Crystals with the cubic perovskite structure, density and lattice parameter a

For 8 crystals with the cubic perovskite structure, density and lattice parameter a were calculated with PBEsol+D4 in GPAW, and the table gives the results. The mean atomic mass is not a calculated result but follows from the formula.

| crystal | density (g/cm³) | a (Å) | mean atomic mass (u) |
|---|---|---|---|
| SrFeO3 | 5.88 | 3.78 | 38.3 |
| KAlO3 | 3.45 | 3.80 | 22.8 |
| SrNbO3 | 5.93 | 4.00 | 45.7 |
| BaTaO3 | 9.04 | 4.07 | 73.3 |
| HfPbO3 | 10.36 | 4.11 | 86.7 |
| PbZrO3 | 8.23 | 4.12 | 69.3 |
| BaPbO3 | 8.42 | 4.26 | 78.5 |
| CsSnI3 | 4.71 | 6.07 | 126.5 |

CsSnI3 has the largest lattice parameter a in the table, 6.07 Å. The smallest belongs to SrFeO3, with 3.78 Å. Mean atomic mass and lattice parameter a tend to rise together in this table. An exception is SrFeO3. Its mean atomic mass, 38.3 u, is higher than that of KAlO3, 22.8 u, but its lattice parameter a, 3.78 Å, is smaller than the 3.80 Å of KAlO3.